Calculations with GLLB-SC in GPAW 26.7.0 yielded the minimum direct gaps of 12 crystals that contain gallium, which are listed below. The crystal structures had previously been relaxed with PBEsol. Only the mean atomic mass is taken directly from the formula rather than from the calculations.

```
crystal,structure,mean atomic mass (u),minimum direct gap (eV)
Ga3AlAs4,Pmm2,66.98,1.50
AlGaSbP,Pmm2,62.36,0.82
Ga2AsP,R3m,61.34,1.81
Ga2InP3,Imm2,57.86,2.29
Ga2CdS4,I-4,54.30,3.85
Y3GaN4,Cmmm,49.06,2.14
AlGa5P6,Cm,46.79,2.86
Al4Ga4AsP7,P3m1,42.41,2.13
GaN,zinc blende,41.87,3.00
Ga2O3,C2/c,37.49,5.14
Al5GaP6,Cm,32.54,3.11
GaAlN2,Pmc2_1,31.18,4.75
```

The minimum direct gap is largest for Ga2O3 (5.14 eV) and smallest for AlGaSbP (0.82 eV). Crystals with a larger minimum direct gap tend to have a lower mean atomic mass. One departure from the trend involves Ga2CdS4 and Al4Ga4AsP7: Ga2CdS4 has the larger minimum direct gap of the two (3.85 eV versus 2.13 eV) but the higher mean atomic mass (54.30 u versus 42.41 u). Separating the 3 crystals that contain arsenic from the others gives mean values of the minimum direct gap of 1.81 eV and 3.11 eV, respectively.